Crystals that contain vanadium: mean nearest-neighbour distance, degree of spin polarisation near the Fermi level and net spin moment per atom

Using WC in SIESTA 5.4.2, we calculated the mean nearest-neighbour distance, degree of spin polarisation near the Fermi level and net spin moment per atom of 9 crystals that contain vanadium, and the results are listed below. The column for mean atomic mass is taken from the formula of each crystal, not from the calculations.

```
crystal  structure  mean nearest-neighbour distance (Å)  degree of spin polarisation (%)  mean atomic mass (u)  net moment per atom (μB)
VTeF2       P4/mmm                                2.092                            76.29                 54.13                     0.323
VPd3        I4/mmm                                2.698                            35.92                 92.55                     0.157
NbVO4         Cmmm                                1.974                            82.97                 34.64                     0.303
TiVCN         P3m1                                2.101                            13.96                 31.21                     0.186
VO2       P4_2/mnm                                1.901                            94.91                 27.65                     0.332
NbVSe5          Cm                                2.365                            39.33                 76.96                     0.111
VWO4          Cmmm                                1.945                            33.81                 49.80                     0.311
Rb2KVF6      Fm-3m                                2.232                           100.00                 37.50                     0.200
TiVO4         Cmmm                                1.922                            99.49                 27.13                     0.167
```

At the top end of the mean nearest-neighbour distance range sits VPd3 with 2.698 Å, and at the bottom end sits VO2 with 1.901 Å. A higher mean atomic mass mostly comes with a larger mean nearest-neighbour distance in this table, though not in every case. Counterexample: VWO4, mean atomic mass 49.80 u, mean nearest-neighbour distance 1.945 Å, against TiVCN, mean atomic mass 31.21 u, mean nearest-neighbour distance 2.101 Å. The mean atomic mass is higher for VWO4, the mean nearest-neighbour distance smaller. VTeF2 and Rb2KVF6 are another exception: VTeF2 has the higher mean atomic mass (54.13 u against 37.50 u), yet its mean nearest-neighbour distance is smaller (2.092 Å against 2.232 Å).